**Computed change in volume per atom and distance to the site's neighbours for point defects in crystals that contain lead**

This report covers 12 point defects in crystals that contain lead. Their change in volume per atom and distance to the site's neighbours were obtained from PBE calculations carried out in CP2K and are given in the following table.

| crystal | crystal structure | defect | change in volume (%) | mean distance to neighbours (Å) |
|---|---|---|---|---|
| SnPbSeS | Pmm2 | 25% Ga | −4.1 | 2.960 |
| PbF2 | fluorite | Na-doped, cell of 24 atoms | −3.2 | 2.638 |
| Pb3Se2S | Immm | Li-doped, cell of 30 atoms | −2.6 | 3.018 |
| PbS2 | Ibam | 25% In, +1% biaxial strain in the (100) plane | −0.8 | 3.089 |
| SnPb4Se5 | R-3m | 8.33% Sb | −0.4 | 2.977 |
| Pb3TeSe2 | P-3m1 | Sb-doped, −1.5% biaxial strain in the (0001) plane, cell of 24 atoms | −0.4 | 3.153 |
| PbSe | rock salt | 6.25% Bi | −0.2 | 3.049 |
| SnPb3Te3Se | P4/mmm | Bi-doped, cell of 32 atoms | 0.6 | 3.240 |
| PbS | rock salt | Se-doped, cell of 32 atoms | 0.7 | 3.068 |
| Cd2Pb2Se3S | Pm | 25% Ga | 0.7 | 2.881 |
| Si3Pb | R3m | 4.76% As | 0.9 | 2.649 |
| Sr3PbO | Pm-3m | F-doped, cell of 35 atoms | 1.2 | 2.750 |

Of the crystals in the table, F-doped Sr3PbO has the largest change in volume per atom, at 1.2 %, and SnPbSeS with 25% Ga the smallest, at −4.1 %. No clear relation between change in volume per atom and distance to the site's neighbours is apparent in this table.